Point defects in crystals that contain nitrogen and their defect formation energy and outward shift of the neighbours

Unnamed-code calculations with PBE supplied the defect formation energy and outward shift of the neighbours of the 20 point defects in crystals that contain nitrogen tabulated below.

| crystal | crystal structure | defect | defect formation energy (eV) | mean outward shift of neighbours (Å) |
|---|---|---|---|---|
| BN | zinc blende | N vacancy, cell of 31 atoms | 5.39 | 0.06 |
| Si3Ge3N8 | Cc | N vacancy (site 8 of 8), cell of 27 atoms | 4.14 | -0.06 |
| Ti5Nb2N7 | C2/m | N vacancy (site 1 of 4), cell of 41 atoms | 1.99 | 0.06 |
| Zr3TiN4 | P4/mmm | Zr vacancy (site 1 of 2), +0.75% biaxial strain in the (001) plane, cell of 31 atoms | 3.00 | 0.09 |
| Hf4AlN3 | P6_3/mmc | N vacancy (site 1 of 2), cell of 47 atoms | 3.75 | 0.04 |
| RuWN2 | P3m1 | W vacancy (site 1 of 2), cell of 31 atoms | -0.51 | 0.00 |
| Zr3TiN2 | Amm2 | N vacancy (next to 2 Ti and 4 Zr), cell of 23 atoms | 3.98 | 0.06 |
| Sc5In2N7 | C2/m | Sc vacancy (site 2 of 3), cell of 41 atoms | 8.80 | 0.16 |
| ZrHf2CN2 | P3m1 | Hf-on-Zr antisite, cell of 24 atoms | 0.03 | -0.02 |
| NbVN2 | Pmm2 | V-on-Nb antisite, cell of 32 atoms | -0.05 | -0.04 |
| TaNbVN3 | Amm2 | V vacancy, cell of 29 atoms | 3.90 | 0.13 |
| Al3Ga5N8 | P3m1 | Al-on-Ga antisite (site 5 of 5), cell of 48 atoms | -1.87 | -0.05 |
| Zr4CN3 | Pmmm | N vacancy (site 1 of 2), cell of 31 atoms | 2.92 | 0.07 |
| TaMoN2 | P-3m1 | N vacancy (site 2 of 2), cell of 31 atoms | 2.31 | 0.03 |
| SiGe4SnN8 | R3m | Ge vacancy (4-fold site), cell of 27 atoms | 7.56 | 0.14 |
| Zr3Hf3N8 | Imm2 | Hf vacancy (6-fold site), cell of 27 atoms | 10.92 | 0.23 |
| TaW2MoN4 | P3m1 | Mo-on-W antisite (site 1 of 2), cell of 32 atoms | -0.26 | 0.02 |
| Al3Ga2InN6 | P3m1 | Al-on-In antisite, cell of 48 atoms | -3.65 | -0.20 |
| Ta2Nb3N5 | P-6m2 | Nb vacancy (site 2 of 2), cell of 39 atoms | 3.55 | 0.08 |
| Ge2SiN4 | R3m | N vacancy (site 3 of 4), cell of 27 atoms | 3.35 | 0.01 |

In this set the outward shift of the neighbours is largest for the Hf vacancy in Zr3Hf3N8 (0.23 Å) and smallest for the Al-on-In antisite in Al3Ga2InN6 (-0.20 Å). A larger outward shift of the neighbours goes, on the whole, with a higher defect formation energy. The N vacancy in Ti5Nb2N7 runs against this tendency: its outward shift of the neighbours of 0.06 Å is larger than that of the N vacancy in Si3Ge3N8 (-0.06 Å), yet its defect formation energy, 1.99 eV, is lower than the 4.14 eV of the N vacancy in Si3Ge3N8. Averaged over the 3 crystals that contain aluminium, the outward shift of the neighbours is -0.07 Å, against 0.06 Å for the rest.

The defects are neutral, and their energies are for atoms exchanged with the pure elements.